Calculated values of the shear modulus, longitudinal speed of sound and elastic constant C11 follow for 10 crystals that contain caesium. The method is PBE, and the program is GPAW.

| crystal | shear modulus (GPa) | longitudinal speed of sound (km/s) | C11 (GPa) |
|---|---|---|---|
| Cs2SnBr6 (Fm-3m) | 4 | 1.8 | 12 |
| CsInI2 (P-3m1) | 4 | 2.0 | 14 |
| CsK3I2Br2 (I4/mmm) | 6 | 2.5 | 24 |
| Cs2SiF6 (Fm-3m) | 7 | 2.6 | 24 |
| CsNaF2 (R-3m) | 10 | 3.2 | 38 |
| Cs2NaGaF6 (Fm-3m) | 16 | 3.5 | 48 |
| Cs2ScInF6 (Fm-3m) | 10 | 3.3 | 50 |
| Cs2KGaF6 (Fm-3m) | 17 | 3.6 | 62 |
| Cs2RbGaF6 (Fm-3m) | 13 | 3.4 | 65 |
| Cs2TaNbO6 (Fm-3m) | 114 | 6.6 | 326 |

The shear modulus and the longitudinal speed of sound tend to rise together. Series with one element going down a group: Cs2NaGaF6 3.5 km/s, Cs2KGaF6 3.6 km/s, Cs2RbGaF6 3.4 km/s. The longitudinal speed of sound changes direction along it.

Whether every crystal listed here can be made is not determined by these calculations, and some are known only as calculated structures.